Point defects in crystals that contain sulfur: maximum shift of a host atom and outward shift of the neighbours

The table lists the maximum shift of a host atom and outward shift of the neighbours of 12 point defects in crystals that contain sulfur. All values were calculated with PET-OMat-S+D3(BJ) in UPET.

| crystal | crystal structure | defect | max. shift of a host atom (Å) | mean outward shift of neighbours (Å) |
|---|---|---|---|---|
| W3MoS8 | Imm2 | S vacancy (site 3 of 4), cell of 23 atoms | 0.041 | -0.010 |
| SrLuCuS3 | Cmcm | Cu vacancy, cell of 35 atoms | 0.061 | 0.038 |
| CrWSe2S2 | P3m1 | Cr-on-W antisite, cell of 24 atoms | 0.093 | -0.078 |
| Cu2ZnSnS4 | I-42m | Cu vacancy, cell of 31 atoms | 0.102 | -0.100 |
| W2SeS3 | P3m1 | W vacancy (next to 3 S and 3 Se), cell of 23 atoms | 0.174 | -0.037 |
| In2SeS | P-3m1 | In-on-S antisite, cell of 32 atoms | 0.218 | 0.004 |
| Ca4ZrHf3S12 | Pm | S vacancy (site 7 of 12), cell of 39 atoms | 0.226 | 0.222 |
| PtSnTe2S2 | Cm | Sn-on-Te antisite (site 1 of 3), cell of 24 atoms | 0.299 | 0.021 |
| Ga8Te3Se3S2 | P3m1 | Se vacancy (site 2 of 3), cell of 47 atoms | 0.334 | -0.331 |
| Zr2HfSe4S2 | P3m1 | Zr vacancy (next to 3 S and 3 Se), cell of 35 atoms | 1.058 | 0.179 |
| ZrHfS4 | P-3m1 | Zr vacancy, cell of 35 atoms | 1.097 | -0.277 |
| ZnIn2S4 | P6_3mc | S vacancy (next to 3 In and 1 Zn), cell of 41 atoms | 1.405 | -0.058 |

The largest maximum shift of a host atom in the table belongs to the S vacancy in ZnIn2S4, at 1.405 Å. The smallest belongs to the S vacancy in W3MoS8, at 0.041 Å. For these crystals, knowing the outward shift of the neighbours does not help to guess the maximum shift of a host atom. 3 crystals in the table contain zirconium. Their mean maximum shift of a host atom is 0.794 Å. The mean for the others is 0.303 Å.